The change in volume per atom and distance to the site's neighbours of 15 point defects in crystals that contain sulfur have been calculated with r2SCAN, using the unnamed code. The results are collected in the following table.

| crystal | crystal structure | defect | change in volume (%) | mean distance to neighbours (Å) |
|---|---|---|---|---|
| SnS2 | Fd-3m | 25% Cu | -5.92 | 2.410 |
| Cu2ZnSnS4 | I-4 | Be-doped, cell of 32 atoms | -3.49 | 2.145 |
| PdS | P4_2/m | N-doped, cell of 32 atoms | -2.32 | 2.080 |
| ZnS | zinc blende | 12.5% Cu | -1.52 | 2.287 |
| ZnHgS2 | P3m1 | P-doped, cell of 36 atoms | -0.06 | 2.398 |
| CoSbS | P2_13 | Cl-doped, cell of 48 atoms | 0.65 | 2.481 |
| Cu2S | Cmcm | As-doped, cell of 24 atoms | 0.70 | 2.318 |
| LaMo6S8 | R-3 | Se-doped, cell of 30 atoms | 0.88 | 2.622 |
| NbS | NiAs type | Cl-doped, cell of 36 atoms | 0.94 | 2.727 |
| BaBBiS4 | P-1 | In-doped, cell of 42 atoms | 1.22 | 2.447 |
| Sc2S3 | Fddd | Sb-doped, cell of 40 atoms | 1.26 | 2.911 |
| CdS | wurtzite | Te-doped, cell of 48 atoms | 1.46 | 2.854 |
| Li2In2SeS3 | C2 | 25% Sn | 1.65 | 2.618 |
| Cu3PS4 | Pmn2_1 | Sb-doped, cell of 32 atoms | 2.78 | 2.492 |
| ZrP2S6 | P4_2/m | Sn-doped, cell of 36 atoms | 3.65 | 2.422 |

A tendency is seen for the distance to the site's neighbours to rise with the change in volume per atom: a larger change in volume per atom mostly goes with a larger distance to the site's neighbours. An exception is found in Sn-doped ZrP2S6 and Cl-doped NbS: the change in volume per atom of Sn-doped ZrP2S6 is larger (3.65 % against 0.94 %), yet its distance to the site's neighbours is smaller (2.422 Å against 2.727 Å).